Table of substitution energy, distance to the site's neighbours, change in volume per atom and gap between filled and empty levels for lutetium-doped crystals that contain oxygen

All 6 lutetium-doped crystals that contain oxygen in the table were run through VASP with PBE to obtain their substitution energy, distance to the site's neighbours, change in volume per atom and gap between filled and empty levels.

| crystal | crystal structure | defect | substitution energy (eV) | mean distance to neighbours (Å) | change in volume (%) | gap between filled and empty levels (eV) |
|---|---|---|---|---|---|---|
| BaZr2PbO6 | Pmm2 | Lu-doped, cell of 40 atoms | 1.365 | 2.86 | -0.6 | 0.000 |
| Ca2SiCO6 | R32 | Lu-doped, cell of 40 atoms | 1.117 | 2.28 | -0.1 | 0.000 |
| SrCu2O2 | I4_1/amd | Lu-doped, cell of 30 atoms | 0.451 | 2.31 | -0.3 | 0.000 |
| LaYAl2O6 | R32 | Lu-doped, cell of 40 atoms | 0.113 | 2.24 | -0.3 | 4.631 |
| YTaO4 | P2/c | Lu-doped, cell of 24 atoms | -0.055 | 2.37 | -0.8 | 4.070 |
| BaO2 | I4/mmm | Lu-doped, cell of 24 atoms | -1.041 | 2.58 | -1.0 | 0.921 |

Crystals with a larger gap between filled and empty levels tend to have a lower substitution energy, though not in every case. Not every pair follows the tendency. The gap between filled and empty levels of Lu-doped LaYAl2O6 is larger than that of Lu-doped BaO2 (4.631 eV versus 0.921 eV), while its substitution energy of 0.113 eV is higher than the -1.041 eV of Lu-doped BaO2. Defect energies are for neutral defects, with atoms exchanged with the pure elements.